## Films with (110) faces compared by mean nearest-neighbour distance and electron affinity

For 16 films with (110) faces, the mean nearest-neighbour distance and electron affinity were calculated with PBE using Quantum ESPRESSO 7.5, and the results are collected below.

```
crystal        crystal structure                     film  mean nearest-neighbour distance (Å)  electron affinity (eV)
KCl(110)               CsCl type                   10.8 Å                                3.278                   1.358
CaSe(110)              rock salt                    8.4 Å                                2.858                   2.422
Hg3Te2Se(110)                  –  14 Å, Se at the surface                                2.766                   4.997
AlSb(110)            zinc blende                    4.4 Å                                2.636                   3.700
SnS2(110)                  I-42d                    8.7 Å                                2.364                   5.032
YScN2(110)                P4/mmm                   21.3 Å                                2.302                   3.163
CdO(110)             zinc blende                   10.9 Å                                2.178                   5.218
Si5Se2S8(110)                  –  10 Å, Se at the surface                                2.133                   4.225
Ba2YNbO6(110)              Fm-3m                    6.0 Å                                2.124                   2.764
MgO(110)               rock salt                   22.5 Å                                2.096                   2.524
Ta2O5(110)                  Cmmm                    3.7 Å                                1.897                   3.919
AlN(110)             zinc blende                   14.0 Å                                1.874                   2.964
CaSeO3(110)                 Pnma                    5.2 Å                                1.824                   1.792
V2Cd2O7(110)                C2/m                   11.1 Å                                1.817                   4.605
ZnBeO2(110)                I-42d                    6.1 Å                                1.675                   3.594
SiO2(110)                    I-4                   12.5 Å                                1.606                   4.328
```

In this table, the mean nearest-neighbour distance and the electron affinity show no clear relation. CdO(110) has the largest electron affinity in the table, at 5.218 eV, and KCl(110) the smallest, at 1.358 eV. Take Si5Se2S8(110) and MgO(110): their mean nearest-neighbour distance hardly differs (2.133 Å versus 2.096 Å), yet their electron affinity is 4.225 eV and 2.524 eV.